The density of states near the Fermi level and lattice parameter a in this table come from LDA calculations in GPAW and cover 7 crystals of space group R32.

\begin{tabular}{lrr}
\hline
crystal & DOS within 0.2 eV of the Fermi level (states/eV per atom) & a (Å) \\
\hline
Nb3V3Sn2 & 1.370 & 7.211 \\
TaV2N3 & 0.128 & 4.813 \\
Zr3Ti3Hg2 & 0.709 & 7.454 \\
Au5Sn & 0.266 & 5.054 \\
TaW2N3 & 0.428 & 4.944 \\
Au5Pd & 0.315 & 4.895 \\
Au5Sb & 0.277 & 5.181 \\
\hline
\end{tabular}

Of all entries, Nb3V3Sn2 has the highest density of states near the Fermi level, at 1.370 states/eV per atom, and TaV2N3 has the lowest, at 0.128 states/eV per atom. As a rule, the larger the lattice parameter a, the higher the density of states near the Fermi level, although the trend is not strict. One case against the trend: for Au5Sn the lattice parameter a is 5.054 Å and the density of states near the Fermi level is 0.266 states/eV per atom, for Au5Pd the lattice parameter a is 4.895 Å and the density of states near the Fermi level is 0.315 states/eV per atom. The larger lattice parameter a here comes with the lower density of states near the Fermi level. Averaged over the 3 crystals that contain gold, the density of states near the Fermi level is 0.286 states/eV per atom, against 0.659 states/eV per atom for the rest.